# Calculated heat capacity at 300 K, volume per atom and linear thermal expansion coefficient at 300 K for crystals of space group P-43m that contain arsenic

Below you'll find heat capacity at 300 K, volume per atom and linear thermal expansion coefficient at 300 K for 12 crystals of space group P-43m that contain arsenic. These are calculated values. I used Quantum ESPRESSO with PBEsol. The mean atomic mass is not a result of the runs. It comes from the formula.

| crystal | isobaric heat capacity at 300 K (J/(K·mol of atoms)) | mean atomic mass (u) | volume per atom (Å³) | linear thermal expansion at 300 K (×10⁻⁶/K) |
|---|---|---|---|---|
| B4AsN3 | 12.7 | 20.0 | 7.684 | 3.89 |
| B4As3N | 16.2 | 35.3 | 11.437 | 4.46 |
| Al4As3N | 21.2 | 43.3 | 18.874 | 4.04 |
| Al4As3P | 21.8 | 45.5 | 22.249 | 3.69 |
| InB3As4 | 20.3 | 55.9 | 16.954 | 5.49 |
| GaAl3As4 | 22.4 | 56.3 | 22.854 | 4.38 |
| Al3InAs4 | 22.6 | 61.9 | 24.085 | 4.25 |
| Cu3AsSe4 | 24.2 | 72.7 | 20.963 | 7.47 |
| Ga4SbAs3 | 23.5 | 78.2 | 24.109 | 6.32 |
| Mg4Ag4Sb3As | 24.7 | 80.7 | 21.918 | 16.70 |
| In3BAs4 | 22.9 | 81.9 | 23.860 | 5.58 |
| AlIn3As4 | 23.4 | 83.9 | 26.725 | 4.79 |

Crystals with a larger linear thermal expansion coefficient at 300 K mostly have a higher heat capacity at 300 K as well. It's a tendency, not a rule. Compare InB3As4 with Al3InAs4. InB3As4 has a larger linear thermal expansion coefficient at 300 K (5.49 ×10⁻⁶/K against 4.25 ×10⁻⁶/K). Its heat capacity at 300 K, though, is lower: 20.3 J/(K·mol of atoms) against 22.6 J/(K·mol of atoms).